The table lists elastic constant C33 and elastic constant C11 for 10 crystals of space group P3m1 that contain carbon, calculated with MACE-MPA-0 in MACE.

| crystal | C33 (GPa) | C11 (GPa) |
|---|---|---|
| Ge5C7 | 124.08 | 193.73 |
| Si11C | 180.09 | 155.16 |
| SnPb3C4 | 187.60 | 145.18 |
| ZrSi3Ge2C2 | 231.55 | 191.39 |
| PtSi5SnC5 | 393.37 | 282.20 |
| Ta3Nb3C4 | 449.63 | 424.59 |
| TaNbC | 458.38 | 438.55 |
| Ta2VMoC2 | 477.03 | 492.15 |
| Ta2NbVC2N2 | 550.24 | 483.15 |
| Ta2Mo2CN3 | 657.84 | 550.78 |

Among these crystals, Ta2Mo2CN3 has the highest elastic constant C33, 657.84 GPa, and Ge5C7 has the lowest, 124.08 GPa. As a rule, though not without exceptions, the elastic constant C11 is higher for crystals whose elastic constant C33 is higher.

The comparison of SnPb3C4 with Ge5C7 runs against the tendency: the elastic constant C33 of SnPb3C4 is higher (187.60 GPa against 124.08 GPa), whereas its elastic constant C11 is lower (145.18 GPa against 193.73 GPa). The mean elastic constant C33 is 518.62 GPa for the 5 crystals that contain tantalum and 223.34 GPa for all other entries.